# Mean nearest-neighbour distance, minimum direct gap, energy above the bulk and ionisation energy for a set of sheets that contain molybdenum

Calculated with rVV10 in the unnamed plane-wave code, the mean nearest-neighbour distance, minimum direct gap, energy above the bulk and ionisation energy of 12 sheets that contain molybdenum are summarized in the following table.

```
crystal            form  mean nearest-neighbour distance (Å)  minimum direct gap (eV)  energy above the bulk (J/m²)  ionisation energy (eV)
WMoTe3S        2 layers                                 2.60                    1.027                         0.475                    5.24
MoSe2          3 layers                                 2.57                    1.337                         0.475                    5.17
WMoSe4         2 layers                                 2.57                    1.292                         0.473                    5.19
MoTe2      single layer                                 2.76                    1.032                         0.457                    5.01
MoS2       single layer                                 2.43                    1.625                         0.454                    6.07
W2MoS6     single layer                                 2.44                    1.692                         0.453                    5.94
Mo5Te2Se8  single layer                                 2.59                    1.307                         0.443                    5.31
MoTeSe         3 layers                                 2.63                    1.039                         0.442                    4.99
MoO3           3 layers                                 1.78                    2.656                         0.439                    8.55
ZnMoO4     single layer                                 1.85                    2.996                         0.431                    7.71
WMoTe2S2   single layer                                 2.54                    1.088                         0.411                    5.17
MoTe4Br    single layer                                 2.82                    1.016                         0.385                    5.33
```

Across the table, minimum direct gap and mean nearest-neighbour distance broadly move in opposite directions. One departure from this trend involves Mo5Te2Se8 and WMoTe2S2: although the minimum direct gap of Mo5Te2Se8 is larger (1.307 eV versus 1.088 eV), its mean nearest-neighbour distance, 2.59 Å, is larger than that of WMoTe2S2, 2.54 Å. A mean minimum direct gap of 1.085 eV is found for the 6 crystals that contain tellurium, and one of 1.933 eV for all others. ZnMoO4 shows the largest minimum direct gap in the set, 2.996 eV, and MoTe4Br the smallest, 1.016 eV.